Crystals of space group Pm: volume per atom and band gap

Calculated volume per atom and band gap for 10 crystals of space group Pm. Method PBE+D3(BJ), program CP2K.

```
crystal	volume per atom (Å³)	band gap (eV)
SiGe5SnC5	14.151	0.000
AlIn3As2N2	19.202	0.000
Cu2AgSn	15.768	0.000
InCu2Ag	15.285	0.000
CuAg5Ge2	16.341	0.000
Cd3HgSe4	28.973	0.149
Al2In4SbP5	25.088	0.223
In4SeS3	24.105	0.592
AlGa2InAs3P	23.592	0.642
Rb3KCl2F2	30.973	4.681
```

Crystals with a larger band gap mostly have a larger volume per atom as well. Counterexample: band gap of AlGa2InAs3P is larger than that of Cd3HgSe4 (0.642 eV, 0.149 eV), yet the volume per atom of AlGa2InAs3P is smaller (23.592 Å³, 28.973 Å³).